**Crystals of space group Cmcm that contain bromine: band gap, effective hole mass and mean nearest-neighbour distance**

I ran r2SCAN calculations in VASP on 6 crystals of space group Cmcm that contain bromine to get their band gap, effective hole mass and mean nearest-neighbour distance. The table gives the results.

| crystal | band gap (eV) | hole mass (mₑ) | mean nearest-neighbour distance (Å) |
|---|---|---|---|
| TlBr | 2.54 | 0.475 | 3.135 |
| InBr | 1.27 | 0.325 | 2.989 |
| CsAg2BrCl2 | 2.65 | 1.602 | 2.771 |
| CsCu2Br3 | 1.90 | 2.057 | 2.670 |
| TlCu2Br3 | 2.11 | 1.341 | 2.611 |
| NaBBr4 | 4.86 | 2.336 | 2.187 |

NaBBr4 has the largest effective hole mass in the table, 2.336 mₑ, and InBr the smallest, 0.325 mₑ. There is a tendency for the mean nearest-neighbour distance to be smaller in crystals whose effective hole mass is larger, but it does not hold for every pair. TlBr does not fit this: its effective hole mass is larger than that of InBr (0.475 mₑ against 0.325 mₑ), yet its mean nearest-neighbour distance is larger (3.135 Å against 2.989 Å).